I calculated the basal-plane lattice thermal conductivity at 300 K and bulk modulus of 15 crystals of space group I-4m2 with PBEsol in the unnamed code, and the table below lists the results.

```
crystal      basal-plane lattice thermal conductivity at 300 K (W/(m K))  bulk modulus (GPa)
Ga3In2N5                                                              89                 164
AlGa2In2P5                                                            38                  77
Zn3Be2SeS4                                                            28                  82
AlGa4Sb5                                                              27                  52
GaIn2As2P                                                             24                  63
Mg2Zn3SeS4                                                            14                  67
AlGa2In2Sb5                                                           12                  48
Mg2Zn2CdS5                                                            12                  66
Ga3In2Sb5                                                             11                  47
In2CuAsTe2                                                            10                  52
Ga3In5Sb8                                                              9                  45
Mg2Zn2CdSe5                                                            8                  55
Mg2Zn2CdTe5                                                            6                  42
GaIn2Bi3                                                               3                  38
MgHg4S5                                                                2                  59
```

Where the bulk modulus is higher, the basal-plane lattice thermal conductivity at 300 K is usually higher too. The rule is not strict. One exception is MgHg4S5: its bulk modulus is higher than that of Ga3In2Sb5 (59 GPa against 47 GPa), yet its basal-plane lattice thermal conductivity at 300 K is lower (2 W/(m K) against 11 W/(m K)). Replacing one element by the next in its group, Mg2Zn2CdS5 12 W/(m K), Mg2Zn2CdSe5 8 W/(m K), Mg2Zn2CdTe5 6 W/(m K), lowers the basal-plane lattice thermal conductivity at 300 K each time.